This table gives the band gaps of 9 crystals of space group C2, as obtained from PBE+U calculations carried out in SIESTA. The column with the mean atomic mass contains no calculated values. These follow from the formula of each crystal.

\begin{tabular}{lrr}
\hline
crystal & mean atomic mass (u) & band gap (eV) \\
\hline
Nb2Pb3O8 & 72.0 & 2.92 \\
Ca2ZnCoSi4O12 & 25.4 & 3.03 \\
V2Pb3O8 & 65.5 & 3.08 \\
Pb3As2O8 & 69.2 & 3.15 \\
TiGe2O6 & 32.1 & 3.71 \\
Ti2GeO6 & 29.4 & 3.74 \\
ZrSiO4 & 30.6 & 3.81 \\
TiSiO4 & 23.3 & 3.84 \\
Si2GeO6 & 25.0 & 4.28 \\
\hline
\end{tabular}

The band gap ranges from 2.92 eV for Nb2Pb3O8 to 4.28 eV for Si2GeO6. In most cases, a larger band gap goes together with a lower mean atomic mass. The trend does not hold for TiGe2O6 and Ca2ZnCoSi4O12. Although TiGe2O6 has the larger band gap of the two (3.71 eV against 3.03 eV), its mean atomic mass is higher than that of Ca2ZnCoSi4O12 (32.1 u against 25.4 u). Averaged over the 3 crystals that contain lead, the band gap is 3.05 eV. For the others, the mean is 3.73 eV.